# Crystals of space group I4/mmm: density and mean nearest-neighbour distance

Below are 10 crystals of space group I4/mmm. For each, density and mean nearest-neighbour distance were calculated with PBEsol, using SIESTA 5.4.2.

\begin{tabular}{lrr}
\hline
crystal & density (g/cm³) & mean nearest-neighbour distance (Å) \\
\hline
Al3W2 & 9.72 & 2.6509 \\
NiW2 & 16.66 & 2.6409 \\
BaLi2Ta2O7 & 7.21 & 2.0448 \\
CaLi2Ta2O7 & 6.28 & 2.0230 \\
Al3Mo2 & 5.94 & 2.6430 \\
YC2 & 4.66 & 1.6905 \\
Pd3Pt & 14.70 & 2.7375 \\
CaCd2 & 6.02 & 3.0787 \\
V2SeO2 & 5.70 & 2.1689 \\
BaSi4 & 3.95 & 2.6659 \\
\hline
\end{tabular}

- The density is highest for NiW2 (16.66 g/cm³) and lowest for BaSi4 (3.95 g/cm³).
- The density varies without clear relation to the mean nearest-neighbour distance.
- For Al3W2 and NiW2, the mean nearest-neighbour distance is close: 2.6509 Å and 2.6409 Å. The density, however, is 9.72 g/cm³ for Al3W2 and 16.66 g/cm³ for NiW2.